### Computed minimum optical phonon frequency and volume per atom across crystals that contain hafnium

Calculations with SevenNet-0 in SevenNet provided the minimum optical phonon frequency and volume per atom of 9 crystals that contain hafnium, which are summarized in the table below. Unlike the other columns, the mean atomic mass is taken from the formula and not from the calculations.

\begin{tabular}{lrrr}
\hline
crystal & min. optical phonon at Γ (cm⁻¹) & mean atomic mass (u) & volume per atom (Å³) \\
\hline
LiHf5 (P-62m) & 47.8 & 149.90 & 21.029 \\
Zr3HfS8 (P-4m2) & 26.2 & 59.05 & 20.697 \\
Hf3Pt2Si3 (Cmcm) & 39.5 & 126.24 & 16.933 \\
HfNiMo (Imma) & 22.5 & 111.04 & 16.079 \\
HfWO5 (Amm2) & -85.3 & 63.19 & 14.596 \\
Sr3HfSn2O9 (Cmmm) & -111.2 & 54.85 & 14.017 \\
Mg2HfNbO6 (P4/mmm) & -259.9 & 41.60 & 13.314 \\
HfVO4 (I4\_1md) & -131.7 & 48.90 & 11.633 \\
HfRuN2 (P-6m2) & -370.3 & 76.89 & 11.061 \\
\hline
\end{tabular}

Of all entries, HfRuN2 shows the lowest minimum optical phonon frequency, -370.3 cm⁻¹, and LiHf5 the highest, 47.8 cm⁻¹. When the crystals are compared pairwise, the one with the higher minimum optical phonon frequency mostly has the larger volume per atom too. Against this trend, Hf3Pt2Si3 has a higher minimum optical phonon frequency than Zr3HfS8 (39.5 cm⁻¹ versus 26.2 cm⁻¹), and still the volume per atom of Hf3Pt2Si3 is smaller: 16.933 Å³ against 20.697 Å³. Imaginary phonon frequencies are reported here as negative values. If the table contains any, the structure in this form is not stable.